Minimum optical phonon frequency, density and shear modulus for crystals that contain aluminium

The table lists the minimum optical phonon frequency, density and shear modulus of 15 crystals that contain aluminium, calculated with MACE-MPA-0+D3(BJ) in MACE.

| crystal | structure | min. optical phonon at Γ (cm⁻¹) | density (g/cm³) | shear modulus (GPa) |
|---|---|---|---|---|
| BaTiAl2O6 | P4/mmm | −313.5 | 5.34 | 92.79 |
| Al2SnO5 | Pnma | −83.7 | 4.43 | 58.94 |
| Al2AsCNO | R-3m | −74.1 | 4.14 | 69.15 |
| YAlGa2O6 | R3 | 139.0 | 5.64 | 78.02 |
| Al2TeSe | R3m | 59.1 | 3.97 | 16.21 |
| AlGa5As6 | Cm | 64.3 | 5.00 | 36.70 |
| AlGaIn2S6 | P-6m2 | −76.7 | 4.18 | 32.08 |
| MgAl2Se2S2 | R-3m | 45.0 | 3.21 | 24.66 |
| AlGaIn2Se6 | P-6m2 | −75.6 | 5.45 | 15.37 |
| Y2Sc2AlN5 | R-3m | 92.8 | 5.10 | 129.98 |
| ScAl2GaN4 | P4mm | 98.0 | 4.89 | 139.54 |
| HfAl2PbO6 | P4/mmm | −184.5 | 8.64 | 110.32 |
| Al7Sb3As4 | R3m | 31.7 | 4.04 | 28.80 |
| Al4GaAs5 | I-4 | 102.9 | 4.02 | 35.49 |
| Y2AlGaIn2N6 | Pm | 62.3 | 6.82 | 74.13 |

Minimum optical phonon frequency and shear modulus appear unrelated in these data. Mean minimum optical phonon frequency: −103.4 cm⁻¹ for the 5 crystals that contain oxygen, 40.4 cm⁻¹ for the rest. The highest minimum optical phonon frequency belongs to YAlGa2O6, at 139.0 cm⁻¹. The lowest belongs to BaTiAl2O6, at −313.5 cm⁻¹.

The phonon table uses negative numbers to denote imaginary frequencies. An imaginary frequency means the structure is unstable in the form considered.